# Density of states near the Fermi level and Fermi velocity of crystals of space group R-3m

We calculated the density of states near the Fermi level and Fermi velocity of 13 crystals of space group R-3m at the LAK level with VASP. The values are listed in the table below. Prior to these calculations, the geometries were optimised with r2SCAN. We note that the mean atomic mass follows from the composition and was not computed.

\begin{tabular}{lrrr}
\hline
crystal & DOS within 0.2 eV of the Fermi level (states/eV per atom) & mean Fermi velocity (×10⁵ m/s) & mean atomic mass (u) \\
\hline
ScTiN2 & 0.315 & 5.9 & 30.21 \\
Ti2N & 0.791 & 3.1 & 36.58 \\
ScZrN2 & 0.240 & 8.2 & 41.05 \\
Al3Rh & 0.431 & 6.3 & 45.96 \\
MnPdO2 & 0.449 & 3.3 & 48.34 \\
NiPdO2 & 0.605 & 2.9 & 49.28 \\
ScHfN2 & 0.218 & 8.9 & 62.87 \\
TaVC2 & 0.391 & 5.1 & 63.98 \\
Nb2GeC & 0.551 & 5.1 & 67.61 \\
Al3Ir & 0.361 & 6.9 & 68.29 \\
TiMo & 1.068 & 4.3 & 71.91 \\
NaHgBr2 & 1.008 & 1.7 & 95.85 \\
GaInSb2 & 0.559 & 9.0 & 107.02 \\
\hline
\end{tabular}

Across the table, the Fermi velocity is highest for GaInSb2 (9.0 ×10⁵ m/s) and lowest for NaHgBr2 (1.7 ×10⁵ m/s). As a rule, though not in every case, the Fermi velocity is lower for crystals whose density of states near the Fermi level is higher. GaInSb2 and ScTiN2 provide a counterexample. The density of states near the Fermi level of GaInSb2 is higher (0.559 states/eV per atom against 0.315 states/eV per atom), but the Fermi velocity of GaInSb2 is higher (9.0 ×10⁵ m/s against 5.9 ×10⁵ m/s). The mean Fermi velocity is 7.7 ×10⁵ m/s for the 3 crystals that contain scandium and 4.8 ×10⁵ m/s for those that do not. In the series ScTiN2 5.9 ×10⁵ m/s, ScZrN2 8.2 ×10⁵ m/s, ScHfN2 8.9 ×10⁵ m/s, only one element is replaced by the next heavier member of its group, and the Fermi velocity grows with every substitution.